Calculations with PBE in the unnamed plane-wave code provided the density, effective electron mass, shear modulus and Debye temperature of the 19 crystals that contain zinc listed here.

| crystal | structure | density (g/cm³) | electron mass (mₑ) | shear modulus (GPa) | elastic Debye temperature (K) |
|---|---|---|---|---|---|
| ZnSiN2 | P2_1/c | 4.53 | 0.32 | 87.2 | 652 |
| Sc2ZnO4 | spinel | 4.27 | 0.43 | 74.7 | 603 |
| Sc3Zn2GaO8 | R-3m | 4.64 | 0.32 | 71.3 | 571 |
| ScZnGaO4 | Imma | 5.04 | 0.28 | 70.5 | 551 |
| MgZnGe4O10 | Amm2 | 5.05 | 0.25 | 66.8 | 544 |
| ZnGe2O5 | Cmcm | 5.40 | 0.22 | 62.6 | 509 |
| TiZnO3 | Pna2_1 | 5.13 | 1.78 | 55.9 | 494 |
| MgZnSnO4 | Imma | 5.46 | 0.21 | 56.3 | 470 |
| Li4Zn4AsP3 | P-43m | 3.89 | 0.26 | 48.1 | 456 |
| MgZnSn4O10 | Amm2 | 5.55 | 0.24 | 54.6 | 439 |
| ZnO | P6_3mc | 5.48 | 0.13 | 41.3 | 398 |
| ZnCdGeSnO6 | R3 | 6.09 | 0.21 | 40.5 | 367 |
| ZnCdSiS4 | Imma | 3.98 | 0.16 | 25.1 | 310 |
| MgZn2Cd2S5 | R3m | 3.89 | 0.17 | 22.0 | 279 |
| Zn6TeSe5 | P3m1 | 5.16 | 0.08 | 25.6 | 254 |
| ZnCd5SeS5 | P3m1 | 4.68 | 0.11 | 17.9 | 222 |
| ZnTe | wurtzite | 5.43 | 0.08 | 22.0 | 216 |
| Zn3HgTe2SeS | Cm | 5.83 | 0.05 | 20.9 | 209 |
| MgZn2CdTe4 | P-4m2 | 4.99 | 0.10 | 16.6 | 191 |

As a tendency, the Debye temperature is higher for the crystals with a larger effective electron mass. The tendency fails for TiZnO3 and ScZnGaO4. Although TiZnO3 has the larger effective electron mass, 1.78 mₑ against 0.28 mₑ, its Debye temperature of 494 K is lower than the 551 K of ScZnGaO4. Li4Zn4AsP3 is also an exception: its effective electron mass is larger than that of ZnGe2O5 (0.26 mₑ against 0.22 mₑ), yet its Debye temperature is lower (456 K against 509 K). Among these crystals, the effective electron mass is largest for TiZnO3, at 1.78 mₑ, and smallest for Zn3HgTe2SeS, at 0.05 mₑ.

Calculations of this kind cannot tell whether each of these crystals can be prepared, and some of them exist only on paper.